Table of maximum atomic spin moment and maximum gap near the Fermi level: silicon vacancies

For 11 silicon vacancies, the maximum atomic spin moment and maximum gap near the Fermi level below were computed with HSE06 using VASP. Each structure was first relaxed with PBE.

| crystal | crystal structure | defect | max. spin moment of an atom (μB) | max. gap near the Fermi level (eV) |
|---|---|---|---|---|
| SnSiO4 | Cmmm | Si vacancy, cell of 23 atoms | 0.67 | 1.7 |
| Si2GeSnO8 | Cmmm | Si vacancy, cell of 23 atoms | 0.70 | 2.2 |
| Si3N4 | P6_3/m | Si vacancy, cell of 27 atoms | 0.78 | 4.1 |
| HfSi3O8 | P2 | Si vacancy (site 3 of 3), cell of 23 atoms | 0.55 | 4.3 |
| Si3Ge3N8 | Pm | Si vacancy (site 1 of 3), cell of 27 atoms | 0.63 | 1.7 |
| SiGeO4 | P2/c | Si vacancy, cell of 23 atoms | 0.67 | 2.8 |
| Si2GeN4 | P2_1/m | Si vacancy (site 2 of 2), cell of 27 atoms | 0.71 | 2.7 |
| ZrHfSi2O8 | I-4 | Si vacancy (site 1 of 2), cell of 23 atoms | 0.69 | 3.2 |
| Si5GeN8 | Pm | Si vacancy (site 2 of 5), cell of 27 atoms | 0.63 | 2.7 |
| Si3GeO8 | C2 | Si vacancy (site 2 of 2), cell of 23 atoms | 0.82 | 2.8 |
| TiSiO4 | P-6m2 | Si vacancy, cell of 35 atoms | 0.77 | 2.4 |

Sorting by maximum gap near the Fermi level gives no clear order in maximum atomic spin moment.